Here we collect Young's modulus and mean nearest-neighbour distance of 11 crystals of two elements, each value calculated with BLYP using VASP.

```
crystal            Young's modulus (GPa)  mean nearest-neighbour distance (Å)
YSe (zinc blende)                   25.9                               2.8111
YSe (rock salt)                     71.4                               2.9368
AlP (wurtzite)                     120.4                               2.4066
LuB6 (Pm-3m)                       160.6                               1.8266
InP (wurtzite)                      73.3                               2.6275
WB2 (P6/mmm)                       339.9                               1.9849
YB6 (Pm-3m)                        201.2                               1.8384
TiAl (P4/mmm)                      150.0                               2.8479
MoB2 (P6/mmm)                      377.4                               1.9854
LaB6 (Pm-3m)                       300.2                               1.8751
AlSb (wurtzite)                     70.1                               2.7389
```

We see a general tendency for a larger mean nearest-neighbour distance to go with a lower Young's modulus. Not every pair follows the pattern. For MoB2 and LuB6, the mean nearest-neighbour distances are 1.9854 Å and 1.8266 Å, so MoB2 has the larger mean nearest-neighbour distance, yet the Young's moduli are 377.4 GPa and 160.6 GPa, and the Young's modulus of MoB2 is the higher one.